The following table holds the density and volume per atom of 11 crystals that contain bromine. The values come from calculations in the unnamed plane-wave code with PBE. The mean atomic mass follows from the chemical formula and is not a result of the calculations.

| crystal | structure | density (g/cm³) | volume per atom (Å³) | mean atomic mass (u) |
|---|---|---|---|---|
| HfBr2 | fluorite | 7.7 | 24.46 | 112.8 |
| Pt2Br3 | P6/mmm | 6.9 | 30.42 | 126.0 |
| TiPdBr3 | P4mm | 4.4 | 29.82 | 78.8 |
| BeBr | CsCl type | 4.4 | 16.87 | 44.5 |
| TiBr2F | P6/mmm | 3.4 | 27.31 | 56.7 |
| BeSi2Br | P6/mmm | 3.4 | 17.62 | 36.3 |
| LiGeBr3 | cubic perovskite | 3.2 | 32.98 | 63.9 |
| Sc2Br | I4/mmm | 3.2 | 29.56 | 56.6 |
| ScBBr6 | P4/mnc | 3.1 | 35.76 | 66.9 |
| KSrBr3 | cubic perovskite | 2.8 | 42.87 | 73.3 |
| SiBr5 | F-43m | 2.1 | 56.03 | 71.3 |

Crystals with a higher density tend to have a smaller volume per atom. Compared with BeSi2Br, Pt2Br3 has a higher density (6.9 g/cm³ against 3.4 g/cm³) but a volume per atom that is larger (30.42 Å³ against 17.62 Å³). This pair runs against the tendency.

Although the atoms of Pt2Br3 take up more room than those of BeSi2Br, Pt2Br3 is the denser crystal. The reason is the mean atomic mass, 126.0 u for Pt2Br3 and 36.3 u for BeSi2Br. Density is this mass divided by the volume per atom. The density is highest for HfBr2, at 7.7 g/cm³, and lowest for SiBr5, at 2.1 g/cm³.